Listed below are the density of states near the Fermi level and outward shift of the neighbours of 14 hafnium vacancies in crystals that contain nitrogen. None of the values is taken from experiment: each was calculated with PBE, with Quantum ESPRESSO used for the runs.

```
crystal,crystal structure,defect,DOS within 0.4 eV of the Fermi level (states/eV per atom),mean outward shift of neighbours (Å)
HfN,rock salt,"Hf vacancy, cell of 31 atoms",0.29,0.06
HfTi2NbN4,P3m1,"Hf vacancy, cell of 31 atoms",0.30,0.06
HfTi3N4,R-3m,"Hf vacancy, cell of 31 atoms",0.36,0.06
Hf2Ti2CN3,Pmm2,"Hf vacancy (site 1 of 2), cell of 31 atoms",0.31,0.06
HfNbCN,R3m,"Hf vacancy, cell of 27 atoms",0.27,0.07
Hf4C3N,Pm-3m,"Hf vacancy (next to 6 C), cell of 31 atoms",0.25,0.07
HfNbN2,P-6m2,"Hf vacancy, cell of 35 atoms",0.29,0.07
Hf2TiCN2,P3m1,"Hf vacancy (next to 3 C and 3 N), cell of 23 atoms",0.19,0.09
ZrHf2TiN4,Pmm2,"Hf vacancy (site 1 of 2), cell of 31 atoms",0.36,0.09
HfTiCN,R3m,"Hf vacancy, cell of 27 atoms",0.20,0.09
Hf5CN4,R-3m,"Hf vacancy (site 3 of 3), cell of 29 atoms",0.24,0.10
Hf3CN2,P-3m1,"Hf vacancy (next to 3 C and 3 N), +0.8% biaxial strain in the (0001) plane, cell of 23 atoms",0.16,0.10
Zr2HfCN2,P3m1,"Hf vacancy, cell of 23 atoms",0.19,0.11
Zr2HfN3,I4/mmm,"Hf vacancy, cell of 29 atoms",0.26,0.13
```

The table may be divided into the 8 crystals that contain carbon and the others. The mean density of states near the Fermi level is 0.23 states/eV per atom in the first group and 0.31 states/eV per atom in the second. Crystals with a larger outward shift of the neighbours are generally found to have a lower density of states near the Fermi level, although the trend is not followed in every case. If the Hf vacancy in Zr2HfN3 is compared with the Hf vacancy in Hf2TiCN2, the tendency is seen to be reversed. The outward shift of the neighbours of the Hf vacancy in Zr2HfN3 (0.13 Å) is larger than that of the Hf vacancy in Hf2TiCN2 (0.09 Å), whereas its density of states near the Fermi level (0.26 states/eV per atom) is higher than that of the Hf vacancy in Hf2TiCN2 (0.19 states/eV per atom).